**Band gap, density and volume per atom computed for crystals that contain silicon**

The table lists band gap, density and volume per atom for 8 crystals that contain silicon, calculated with RPBE in GPAW 26.7.0. The mean atomic mass is not a calculated result. It follows directly from the chemical formula.

```
crystal     structure  band gap (eV)  density (g/cm³)  mean atomic mass (u)  volume per atom (Å³)
Si3Sn5          P-43m           0.00              4.6                    85                30.759
Si5Pb            P3m1           0.00              4.0                    58                23.899
YSi              Cmcm           0.00              4.4                    58                22.105
ZrHfTi2Si4         Pm           0.00              6.0                    60                16.600
HfSiO4          F-43m           4.72              3.1                    45                24.162
Si3Sn           P-4m2           0.34              3.5                    51                24.394
NiIrSi2          P4mm           0.00              9.7                    77                13.176
Ru4Si3Ge           R3           0.17              8.4                    70                13.845
```

The largest value of volume per atom is found for Si3Sn5, the smallest for NiIrSi2. The two values are 30.759 Å³ and 13.176 Å³. Crystals with a larger volume per atom mostly have a lower density. Compare Si3Sn5 (volume per atom 30.759 Å³, density 4.6 g/cm³) with Si5Pb (volume per atom 23.899 Å³, density 4.0 g/cm³). Here the crystal with the larger volume per atom has the higher density. The mean atomic mass is 85 u for Si3Sn5 and 58 u for Si5Pb. This difference accounts for the higher density of Si3Sn5, despite its larger volume per atom, because density equals mean atomic mass over volume per atom. Measured band gaps are usually larger than those calculated with RPBE.